**Calculated net spin moment per atom and Fermi velocity, crystals of space group Pmmm that contain platinum**

The following table holds net spin moment per atom and Fermi velocity of 14 crystals of space group Pmmm that contain platinum, as computed with PBEsol in Quantum ESPRESSO. The column of mean atomic mass comes from the chemical formula alone.

| crystal | net moment per atom (μB) | mean Fermi velocity (×10⁵ m/s) | mean atomic mass (u) |
|---|---|---|---|
| FePd2Pt | 1.002 | 3.3 | 116 |
| Fe2PdPt | 1.636 | 4.5 | 103 |
| FeNi2Pt | 1.107 | 2.7 | 92 |
| Mn2PdPt | 2.189 | 5.6 | 103 |
| Fe2NiPt | 1.617 | 4.2 | 91 |
| CoCu2Pt | 0.529 | 2.6 | 95 |
| Co2PdPt | 1.136 | 3.1 | 105 |
| Co2CuPt | 0.973 | 2.8 | 94 |
| AlFePtRh | 0.956 | 2.8 | 95 |
| AlCoNiPt | 0.447 | 2.3 | 85 |
| CoNiCuPt | 0.723 | 2.3 | 94 |
| CoNi2Pt | 0.879 | 2.7 | 93 |
| FeNiPt2 | 1.053 | 3.2 | 126 |
| AlCo2Pt | 0.648 | 2.3 | 85 |

We see a general tendency for a higher Fermi velocity to go with a larger net spin moment per atom. Not every pair follows the pattern. For FePd2Pt and FeNi2Pt, the Fermi velocities are 3.3 ×10⁵ m/s and 2.7 ×10⁵ m/s, so FePd2Pt has the higher Fermi velocity, yet the net spin moments per atom are 1.002 μB and 1.107 μB, and the net spin moment per atom of FePd2Pt is the smaller one. Some of these crystals exist only on paper, and calculations like these do not show which of them can be made.